Calculated values of the change in volume per atom and distance to the site's neighbours are reported for 9 point defects in crystals that contain cadmium. LAMMPS was used throughout, with Stillinger-Weber as the method.

| crystal | crystal structure | defect | change in volume (%) | mean distance to neighbours (Å) |
|---|---|---|---|---|
| CdHg4Te5 | R3m | S-doped, cell of 30 atoms | -1.9 | 2.5810 |
| Cd3SeS2 | Cm | Te-doped, cell of 36 atoms | 1.2 | 2.7171 |
| CdHgS2 | R3m | Zn-doped, cell of 28 atoms | -1.6 | 2.3901 |
| Cd4Te3Se | R3m | Hg-doped, cell of 32 atoms | 0.0 | 2.7375 |
| CdSe | zinc blende | Hg-doped, cell of 32 atoms | 0.1 | 2.6295 |
| Cd8Te3Se5 | Cm | S-doped, cell of 32 atoms | -0.7 | 2.5849 |
| CdTe | wurtzite | S-doped, cell of 36 atoms | -1.7 | 2.5935 |
| HgCdTe2 | Cm | Zn-doped, cell of 36 atoms | -1.0 | 2.6762 |
| Cd6SeS5 | Cm | Zn-doped, cell of 36 atoms | -1.1 | 2.4346 |

The largest distance to the site's neighbours in the table is found for Hg-doped Cd4Te3Se (2.7375 Å), and the smallest for Zn-doped CdHgS2 (2.3901 Å). A tendency for the distance to the site's neighbours to be larger in crystals whose change in volume per atom is larger can be seen in the table. An exception is found for Zn-doped CdHgS2 and S-doped CdHg4Te5. The change in volume per atom of Zn-doped CdHgS2 is larger (-1.6 % against -1.9 %), yet its distance to the site's neighbours is smaller (2.3901 Å against 2.5810 Å). Likewise, Zn-doped Cd6SeS5 has a larger change in volume per atom than S-doped CdTe (-1.1 % and -1.7 %, respectively), yet the distance to the site's neighbours of Zn-doped Cd6SeS5 is smaller (2.4346 Å compared with 2.5935 Å). The 3 crystals that contain sulfur have a mean distance to the site's neighbours of 2.5139 Å, compared with 2.6338 Å for the others.